For 9 crystals that contain nitrogen, the volume per atom, effective electron mass and minimum direct gap were calculated with r2SCAN using GPAW, and the table gives the results. The mean atomic mass comes from the chemical formula, not from the calculations.

```
crystal     structure  volume per atom (Å³)  electron mass (mₑ)  minimum direct gap (eV)  mean atomic mass (u)
BN        zinc blende                 5.875                0.38                     9.58                  12.4
Si3Ge3N8          P-6                11.390                0.36                     3.78                  29.6
CaMg2N2         P-3m1                13.125                0.25                     2.77                  23.3
ScGaInN3         P3m1                11.137                0.41                     2.23                  45.3
Hf3Ge3N8          P-6                14.655                0.33                     2.05                  61.8
MgWN2        P6_3/mmc                 9.685                0.47                     1.89                  59.0
TaAgN2           R-3m                13.431                0.37                     1.46                  79.2
InBN2           P-4m2                 9.972                0.19                     1.14                  38.4
B2PN             P3m1                 8.794                0.41                     1.12                  16.7
```

At 14.655 Å³, the volume per atom of Hf3Ge3N8 is the largest in the set, and at 5.875 Å³, that of BN is the smallest. Where the volume per atom is larger, the mean atomic mass is usually higher too. CaMg2N2 and MgWN2 run against this tendency: CaMg2N2 has the larger volume per atom (13.125 Å³ against 9.685 Å³), yet its mean atomic mass is lower, 23.3 u against 59.0 u. A mean volume per atom of 8.214 Å³ holds for the 3 crystals that contain boron. The remaining ones average 12.237 Å³.